### A table of volume per atom and formation energy for crystals of space group R3m

Below are 14 crystals of space group R3m with their volume per atom and formation energy, calculated with PBEsol using VASP. Unlike the other columns, the mean atomic mass needs no calculation. The formula gives it.

| crystal | volume per atom (Å³) | mean atomic mass (u) | formation energy (eV/atom) |
|---|---|---|---|
| In2TeC | 24.381 | 92.3 | 0.5050 |
| BiSe3 | 24.707 | 111.5 | 0.0719 |
| CdSnBiSb | 35.635 | 140.5 | 0.0621 |
| AgAuCl2 | 23.147 | 93.9 | −0.1280 |
| Hg5Se2S3 | 26.888 | 125.7 | −0.1764 |
| TiTaNb2Ni8 | 12.393 | 73.7 | −0.2601 |
| TiCrNi2Sb2 | 16.778 | 76.8 | −0.2904 |
| Ni2PtRu2Si10 | 14.317 | 53.0 | −0.4352 |
| MgPb4TeSe4 | 27.816 | 129.7 | −0.6080 |
| MnInCl3 | 24.390 | 55.2 | −0.9256 |
| Zr2HfTiSe8 | 20.642 | 86.7 | −1.0019 |
| Mg2Cu3O5 | 11.392 | 31.9 | −1.3430 |
| Zn4SnO5 | 12.846 | 46.0 | −1.3502 |
| Hf2SiN4 | 11.378 | 63.0 | −1.4429 |

The highest formation energy belongs to In2TeC (0.5050 eV/atom), the lowest formation energy to Hf2SiN4 (−1.4429 eV/atom). The mean atomic mass mostly goes up with the formation energy. In2TeC and MgPb4TeSe4 run the other way. The formation energy of In2TeC, at 0.5050 eV/atom, is higher than the −0.6080 eV/atom of MgPb4TeSe4, yet the mean atomic mass of In2TeC is lower, at 92.3 u against 129.7 u. Ni2PtRu2Si10 and Zr2HfTiSe8 break the pattern too. With −0.4352 eV/atom, Ni2PtRu2Si10 has the higher formation energy of the two, while Zr2HfTiSe8 has −1.0019 eV/atom. Even so, Ni2PtRu2Si10 has the lower mean atomic mass: 53.0 u, compared with 86.7 u for Zr2HfTiSe8.